In this exercise we look at 8 crystals with the half-Heusler structure. For each one, the elastic constant C11, Poisson's ratio, minimum optical phonon frequency and lattice parameter a were calculated with PET-MAD-S 1.6+D3(BJ), using UPET 0.3.1.

| crystal | C11 (GPa) | Poisson's ratio | min. optical phonon at Γ (cm⁻¹) | a (Å) |
|---|---|---|---|---|
| TaRuP | 317.3 | 0.3423 | 234.5 | 5.823 |
| HfNF | 483.1 | 0.3472 | 232.4 | 5.124 |
| HfPtSi | 251.7 | 0.3267 | 187.9 | 6.041 |
| TaRuAs | 277.1 | 0.3408 | 187.9 | 5.908 |
| ZrPtGe | 203.5 | 0.3371 | 184.0 | 6.145 |
| HfPtGe | 212.8 | 0.3469 | 170.8 | 6.096 |
| LiHgP | 92.1 | 0.2628 | 153.3 | 6.060 |
| TaRuBi | 299.2 | 0.3645 | 147.3 | 6.216 |

The Poisson's ratio ranges from 0.2628 for LiHgP up to 0.3645 for TaRuBi. In most rows, the Poisson's ratio is higher when the elastic constant C11 is higher. This is a tendency rather than a strict rule. An exception appears with TaRuAs and HfPtGe. Although TaRuAs has the higher elastic constant C11 (277.1 GPa against 212.8 GPa), its Poisson's ratio of 0.3408 is lower than the 0.3469 of HfPtGe.